## Electronic permittivity and minimum optical phonon frequency for crystals of space group P6_3/mmc, as calculated

The table below lists the electronic permittivity and minimum optical phonon frequency of 13 crystals of space group P6_3/mmc, all calculated with r2SCAN+D3(BJ)-ATM in the unnamed code.

| crystal | electronic relative permittivity | min. optical phonon at Γ (cm⁻¹) |
|---|---|---|
| LiO | 2.890 | 141.1 |
| LiScO2 | 3.455 | -141.8 |
| RbScO2 | 3.647 | -109.8 |
| LaAgO2 | 4.491 | 22.9 |
| LaCuO2 | 4.583 | 29.2 |
| YCuO2 | 4.651 | 37.1 |
| AlCuO2 | 5.270 | 76.2 |
| CuScO2 | 5.520 | 50.7 |
| AlCuS2 | 6.315 | 23.0 |
| ScAuO2 | 6.661 | 44.6 |
| LiNbO2 | 8.264 | 74.1 |
| WS2 | 10.587 | 23.7 |
| MoS2 | 11.636 | 29.1 |

In this table, the electronic permittivity and the minimum optical phonon frequency show no clear relation to each other. If we take the 4 crystals that contain scandium, their minimum optical phonon frequency averages -39.1 cm⁻¹. For the rest of the table the average is 50.7 cm⁻¹. The minimum optical phonon frequency ranges from -141.8 cm⁻¹ for LiScO2 up to 141.1 cm⁻¹ for LiO. The table lists the phonon frequencies of the structure. Any frequency shown with a minus sign is in fact imaginary, and its presence means that this form of the structure is not stable.